Below are the elastic constant C13, Debye temperature and density of 17 crystals that contain nitrogen. All values were calculated with MACE-MPA-0 in MACE.

```
crystal             C13 (GPa)  elastic Debye temperature (K)  density (g/cm³)
Li6NCl3 (P-3m1)            10                            477             1.88
CuTeCN (R3m)               33                            205             3.77
V2SiS2N2 (P-6m2)           75                            567             4.50
MgSnN2 (I-42d)            123                            467             4.93
Sc4InN5 (R-3m)             82                            721             5.13
Sc2Ga5InN8 (P-42m)        102                            473             5.36
YAlIn2N4 (I-4)            105                            396             5.52
GaInSbN (R3m)              40                            220             5.98
ZrCrCN (P4/mmm)            70                            713             6.59
Ti3Nb2N5 (R-3m)           216                            708             6.60
CrMoN2 (R-3m)             162                            534             7.59
TiNb2MoN4 (P-3m1)         228                            703             7.69
CrMo2N3 (R-3)             278                            756             8.37
TaMo5N6 (P3m1)            164                            291             8.50
Mn6ZnHgCN (P4/mmm)         84                            428             8.51
Ta5Nb5N12 (P321)          161                            589            10.29
NbCr2WN2 (P4/nmm)         169                            468            10.30
```

- The elastic constant C13 ranges from 10 GPa for Li6NCl3 to 278 GPa for CrMo2N3.
- Crystals with a higher elastic constant C13 mostly have a higher density as well.
- An exception is MgSnN2, whose elastic constant C13 of 123 GPa is higher than that of ZrCrCN (70 GPa), while its density, 4.93 g/cm³, is lower than that of ZrCrCN, 6.59 g/cm³.
- Grouping the crystals shows that the 4 which contain molybdenum reach a mean elastic constant C13 of 208 GPa, against 98 GPa for the others.